### Calculated volume per atom and density for crystals that contain lanthanum

For 14 crystals that contain lanthanum, volume per atom and density were calculated with r2SCAN+rVV10 in the unnamed plane-wave code. The table sums up what came out. Unlike the other columns, mean atomic mass follows from the chemical formula alone.

```
crystal    structure  volume per atom (Å³)  density (g/cm³)  mean atomic mass (u)
CaLa2MnO6        R-3                 12.87            6.051                  46.9
LaSnO         P4/nmm                 23.10            6.556                  91.2
SrLaFe2O5     P4/mmm                 12.86            5.999                  46.5
LaPbO         P4/nmm                 23.85            8.402                 120.7
La2ScFeO6        R-3                 12.61            6.251                  47.5
LaHO            Fddd                 17.31            4.985                  52.0
LaAgO2          R-3m                 19.22            6.021                  69.7
KLaRu2O6        Amm2                 12.09            6.538                  47.6
LaYNb2O8          C2                 12.97            5.777                  45.1
LaIr3Pb2      P6/mmm                 21.00           14.891                 188.3
La2GeI2         C2/m                 37.50            5.351                 120.8
La3YO6            Cm                 15.53            6.431                  60.2
LaGaBi2O6         R3                 14.58            8.230                  72.3
LaSc2GaO6         R3                 11.91            5.503                  39.5
```

La2GeI2 comes out on top for volume per atom with 37.50 Å³, while LaSc2GaO6 sits at the bottom with 11.91 Å³. Sorting by mean atomic mass mostly sorts by volume per atom as well: crystals with a higher mean atomic mass generally show a larger volume per atom. KLaRu2O6 goes against this: its mean atomic mass is higher than that of LaYNb2O8 (47.6 u against 45.1 u), yet its volume per atom is smaller (12.09 Å³ against 12.97 Å³).